### The maximum gap near the Fermi level, maximum shift of a host atom, outward shift of the neighbours and defect formation energy of point defects in crystals that contain germanium

Below are calculated values for 13 point defects in crystals that contain germanium. The table gives the maximum gap near the Fermi level, maximum shift of a host atom, outward shift of the neighbours and defect formation energy, computed with r2SCAN+rVV10 in the unnamed code.

| crystal | crystal structure | defect | max. gap near the Fermi level (eV) | max. shift of a host atom (Å) | mean outward shift of neighbours (Å) | defect formation energy (eV) |
|---|---|---|---|---|---|---|
| Si3GeO8 | P1 | O vacancy (site 2 of 8), cell of 23 atoms | 5.1 | 0.4 | -0.185 | 4.417 |
| SiGeO4 | Cmmm | Si vacancy, cell of 23 atoms | 3.9 | 0.2 | 0.122 | 15.355 |
| Ge2SnO6 | C2 | O vacancy (site 3 of 3), cell of 35 atoms | 3.1 | 0.3 | -0.238 | 3.432 |
| Ge3SnSe3S | Pm | Ge vacancy (next to 1 S and 2 Se), cell of 31 atoms | 1.0 | 0.2 | -0.035 | 1.446 |
| Sc2Ge2Te5 | P-3m1 | Ge vacancy, cell of 35 atoms | 0.9 | 0.3 | 0.005 | 0.123 |
| GeSnSeS | Pm | S-on-Se antisite (next to 2 Ge and 1 Sn), cell of 32 atoms | 0.9 | 0.1 | -0.080 | -0.185 |
| Ge4SnTe4Se | R3m | Ge vacancy (site 4 of 4), cell of 29 atoms | 0.8 | 0.2 | 0.051 | 0.347 |
| SiGe | zinc blende | Si-on-Ge antisite, cell of 32 atoms | 0.7 | 0.0 | -0.033 | -0.046 |
| ScGe2SbTe5 | P3m1 | Te vacancy (next to 3 Sc), cell of 35 atoms | 0.6 | 0.2 | 0.127 | 3.492 |
| GeBi2Te4 | R3m | Ge-on-Bi antisite (site 2 of 2), cell of 28 atoms | 0.6 | 0.3 | -0.096 | 0.517 |
| GeBi3SbSe7 | P3m1 | Sb-on-Se antisite (site 5 of 7), cell of 36 atoms | 0.4 | 0.1 | 0.017 | 1.682 |
| Ge4TeSe2S | Pm | Ge-on-Te antisite, cell of 32 atoms | 0.4 | 0.3 | -0.120 | 1.646 |
| Si3Ge2 | Imm2 | Ge vacancy (site 4 of 4), cell of 29 atoms | 0.2 | 0.3 | -0.214 | 3.533 |

The maximum gap near the Fermi level ranges from 0.2 eV for the Ge vacancy in Si3Ge2 to 5.1 eV for the O vacancy in Si3GeO8. The maximum gap near the Fermi level does not follow the maximum shift of a host atom in any clear way here.

The defects carry no charge. Their energies refer to the pure elements as the source and sink of atoms.